The table lists the band gap and effective hole mass of 6 crystals of three elements. All values were calculated with revPBE in Elk. The crystal structures had been relaxed with PBEsol before these calculations.

| crystal | structure | band gap (eV) | hole mass (mₑ) |
|---|---|---|---|
| Al2SbAs | P-4m2 | 0.8 | 0.20 |
| SrMgS2 | R-3m | 2.7 | 0.49 |
| BaMgS2 | R-3m | 2.1 | 0.49 |
| LaIO | P4/nmm | 3.3 | 0.69 |
| LuNbO4 | P-4m2 | 1.4 | 1.43 |
| TiSiO4 | Cmmm | 1.1 | 1.82 |

For these crystals, the effective hole mass and the band gap appear unrelated. The effective hole mass ranges from 0.20 mₑ for Al2SbAs to 1.82 mₑ for TiSiO4.

With revPBE, band gaps usually come out smaller than in measurement.